Crystals that contain calcium compared by formation energy and band gap

This table gives calculated formation energy and band gap of 6 crystals that contain calcium. The calculations were done with PBE in CP2K. Mean atomic masses are taken from the formulas, not from the calculations. The calculations say nothing about whether all of these crystals can be prepared. A number of them are purely hypothetical so far.

```
crystal     structure  mean atomic mass (u)  formation energy (eV/atom)  band gap (eV)
Ca2Sn3Pb3       P-4m2                 132.2                       −0.36            0.0
CaFeCoAs2       I-4m2                  60.9                       −0.48            0.0
Ca2MnHgO4      P4/mmm                  50.0                       −2.05            0.5
Ca3NbBiO7        I4mm                  44.5                       −2.26            0.0
Ca2Zr2SO5      Pmn2_1                  37.5                       −3.01            2.7
BaCa2Ti3O9       Cmmm                  33.7                       −3.09            1.7
```

Most crystals with a higher mean atomic mass have a smaller band gap, with some exceptions. Ca2MnHgO4 and Ca3NbBiO7 go against this. Ca2MnHgO4 has the higher mean atomic mass (50.0 u against 44.5 u), yet its band gap, 0.5 eV, is larger than that of Ca3NbBiO7, 0.0 eV.